## Density and volume per atom of crystals of two elements

We have now calculated the density and volume per atom for 9 crystals of two elements, using SCAN in VASP, and the results are collected in the table. The mean atomic mass is not a calculated result. It follows directly from the formula.

| crystal | structure | density (g/cm³) | mean atomic mass (u) | volume per atom (Å³) |
|---|---|---|---|---|
| TiAu | WC type | 11.5 | 122.42 | 17.64 |
| InPd | rock salt | 9.3 | 110.62 | 19.84 |
| TiPd | P4/mmm | 8.5 | 77.14 | 15.14 |
| HfBe2 | P6/mmm | 8.5 | 65.50 | 12.87 |
| CoO | rock salt | 6.7 | 37.47 | 9.27 |
| TiO | CsCl type | 5.9 | 31.93 | 9.06 |
| MgO | WC type | 3.5 | 20.15 | 9.51 |
| AlP | zinc blende | 2.4 | 28.98 | 20.42 |
| Be3C | I4/mmm | 2.3 | 9.76 | 6.97 |

At the top end of the density column is TiAu (11.5 g/cm³), and at the bottom end is Be3C (2.3 g/cm³). On the whole, the density follows the mean atomic mass upward, although some crystals may not fit the trend.

Compare AlP with MgO. The mean atomic mass is higher for AlP (28.98 u against 20.15 u), but the density of AlP is lower (2.4 g/cm³ against 3.5 g/cm³). In AlP the atoms are heavier than in MgO, but they also take up more space, 20.42 Å³ versus 9.51 Å³ per atom. Because density is mass divided by volume, this larger volume is what makes AlP the less dense one. If we take only the 3 crystals that contain titanium, their mean density is 8.6 g/cm³, while the rest of the table averages 5.5 g/cm³.